Using MN12-SX calculations run in VASP, the band gaps were determined for 13 crystals of four elements. The results are shown below. All structures entering these calculations had previously been relaxed with r2SCAN. The column for the mean atomic mass requires no calculation, as its values are determined by the chemical formula alone.

```
crystal	mean atomic mass (u)	band gap (eV)
HfV2SiC4 (P3m1)	44.56	0.00
Zr2Hf2C3N (R-3m)	73.68	0.00
HfTa2SiC4 (P3m1)	77.06	0.00
Cd2HgSeS2 (Imm2)	94.75	1.08
Sc2AlInN4 (P4mm)	35.97	1.36
Al2Ga2InAs5 (Imm2)	68.28	1.37
MgZn2TeSe2 (P3m1)	73.43	1.44
YCu3Au2O6 (C2/m)	64.12	1.56
Zr2HfSiC4 (P3m1)	54.63	1.92
ZnCd2SeS2 (Imm2)	72.22	2.01
YSc2In2N5 (R3m)	47.85	2.33
YCu3Bi2O6 (C2/m)	66.12	2.84
Ba2LaTaO6 (C2/m)	69.05	5.20
```

For Al2Ga2InAs5 and Ba2LaTaO6, the mean atomic mass takes almost the same value (68.28 u and 69.05 u), whereas the band gap clearly does not (1.37 eV and 5.20 eV). Within this set, the mean atomic mass of a crystal gives little indication of its band gap. Taking the 3 crystals that contain oxygen as one group, their mean band gap comes to 3.20 eV, against 1.15 eV for all other crystals in the table.